### Crystals that contain palladium compared by Fermi velocity, density of states near the Fermi level and mean nearest-neighbour distance

We calculate the Fermi velocity, density of states near the Fermi level and mean nearest-neighbour distance of 8 crystals that contain palladium. We use MS2 and run the calculations in VASP 6.6.1. The table below shows the results. We list the mean atomic mass for comparison. It comes from the formula, not from the calculations.

```
crystal,structure,mean Fermi velocity (×10⁵ m/s),DOS within 0.2 eV of the Fermi level (states/eV per atom),mean nearest-neighbour distance (Å),mean atomic mass (u)
FePd,P4/mmm,5.2,0.6,2.66,81.13
ZnPd,P4/mmm,10.7,0.2,2.62,85.90
PdTe2,CdI2 type,6.7,0.5,2.69,120.54
PdPt,R-3m,3.7,1.7,2.75,150.75
FePd,CsCl type,3.6,1.0,2.61,81.13
FePd,R-3m,4.2,0.8,2.65,81.13
Pd2SiGe,P4mm,7.6,0.2,2.51,78.39
BePd,CsCl type,6.0,0.4,2.42,57.72
```

Crystals with a higher Fermi velocity mostly have a lower density of states near the Fermi level. BePd has a Fermi velocity of 6.0 ×10⁵ m/s and a density of states near the Fermi level of 0.4 states/eV per atom. PdTe2 has a higher Fermi velocity, 6.7 ×10⁵ m/s. Its density of states near the Fermi level, 0.5 states/eV per atom, is nonetheless higher. This pair goes against the trend.